# A table of maximum atomic spin moment, lattice parameter b and lattice parameter c for crystals of space group Ibam that contain carbon

The values in the following table, the maximum atomic spin moment, lattice parameter b and lattice parameter c of 7 crystals of space group Ibam that contain carbon, were obtained from PBE+U calculations in VASP.

```
crystal  max. spin moment of an atom (μB)   b (Å)  c (Å)
Gd2CoC4                               6.9   9.856  5.117
Gd2FeC4                               6.9   9.861  5.096
Gd2VC4                                6.9   9.633  5.174
Gd2OsC4                               6.9   9.551  5.363
Eu2CoC4                               6.7  10.894  5.232
Eu2CrC4                               6.7  10.330  5.432
Eu2FeC4                               6.7  10.718  5.195
```

Among these crystals, Gd2OsC4 has the smallest lattice parameter b, 9.551 Å, and Eu2CoC4 the largest, 10.894 Å. Crystals with a larger maximum atomic spin moment tend to have a smaller lattice parameter b. The 4 crystals that contain gadolinium have a mean lattice parameter b of 9.725 Å, against 10.647 Å for the others.